Below you'll find the formation energies of 17 crystals of four elements. Everything was calculated in VASP at the PBEsol level. The mean atomic mass is fixed by the formula alone and isn't an output of the calculations.

| crystal | structure | mean atomic mass (u) | formation energy (eV/atom) |
|---|---|---|---|
| Mn3Al5Cu3Hg | P4mm | 57.6 | −0.1567 |
| Zn4CdNiAu2 | R-3m | 103.3 | −0.1362 |
| Nb6WC2N5 | P3m1 | 59.7 | −0.9511 |
| Si4GeSn2C | Pm | 54.3 | 0.2928 |
| La2AuPt3Si4 | Amm2 | 117.2 | −0.9954 |
| CaCd2PbO4 | P4/mmm | 67.0 | −1.2961 |
| Ta3Nb2CrN6 | P3 | 72.1 | −1.1491 |
| Na3Cr3GeO8 | P2/m | 28.4 | −1.9539 |
| Mg3Zn4CdO8 | P3m1 | 35.9 | −1.8809 |
| NiCu7Ag2Pt2 | Pmmm | 92.5 | −0.0103 |
| Hf4Si4TeS3 | I4mm | 87.5 | −1.0854 |
| Pb8TeSe3S4 | Pm | 134.4 | −0.5134 |
| HfTaNbC3 | Imm2 | 81.4 | −0.8048 |
| AlGaAsP | Cm | 50.7 | −0.4204 |
| Al2B2AsN3 | Amm2 | 24.1 | −0.3814 |
| Li2Mg2CO | R3m | 15.1 | −0.6326 |
| Ta3Nb3As5P | Cm | 102.3 | −0.7341 |

- Of all the crystals listed, Si4GeSn2C comes out with the highest formation energy, 0.2928 eV/atom, while Na3Cr3GeO8 has the lowest, −1.9539 eV/atom.
- There's no obvious trend connecting formation energy with mean atomic mass in these data.
- Of the crystals listed, 4 contain oxygen. Their formation energy averages −1.4409 eV/atom, against −0.5420 eV/atom for the remaining ones.